**Table: mean nearest-neighbour distance, elastic constant C11 and elastic constant C33 for crystals that contain gallium**

Below are 10 crystals that contain gallium with their mean nearest-neighbour distance, elastic constant C11 and elastic constant C33. The values were calculated with PET-OMat-S, using UPET.

```
crystal,structure,mean nearest-neighbour distance (Å),C11 (GPa),C33 (GPa)
ScAl3Ga2N6,P3m1,1.9330,315,324.86
GaRe3,I4/mmm,2.7610,251,263.77
Al3Ga3SbN5,P3m1,2.0003,245,80.72
Mn2GaInNi4,R-3m,2.4818,244,247.81
Ga2FeF9,P-3m1,1.9170,169,143.26
Al3GaSb2As2,P-4m2,2.5718,106,83.33
Ga3InAs4,P3m1,2.5168,101,121.07
BaZn3Ga,I4mm,2.8034,80,56.03
AlGa2In2Sb5,I-4m2,2.7412,75,60.21
AlGaIn3Sb5,R3m,2.7742,68,78.40
```

There is a tendency for the elastic constant C11 to be higher in crystals whose elastic constant C33 is higher. Compare Ga2FeF9 with Al3Ga3SbN5: elastic constant C33 143.26 GPa against 80.72 GPa, elastic constant C11 169 GPa against 245 GPa. The elastic constant C33 of Ga2FeF9 is higher, and still its elastic constant C11 is lower. Likewise, the elastic constant C33 of AlGaIn3Sb5 is higher than that of BaZn3Ga (78.40 GPa and 56.03 GPa), yet its elastic constant C11 is lower, with 68 GPa for AlGaIn3Sb5 and 80 GPa for BaZn3Ga. Of the crystals in the table, ScAl3Ga2N6 has the highest elastic constant C11, 315 GPa, and AlGaIn3Sb5 the lowest elastic constant C11, 68 GPa.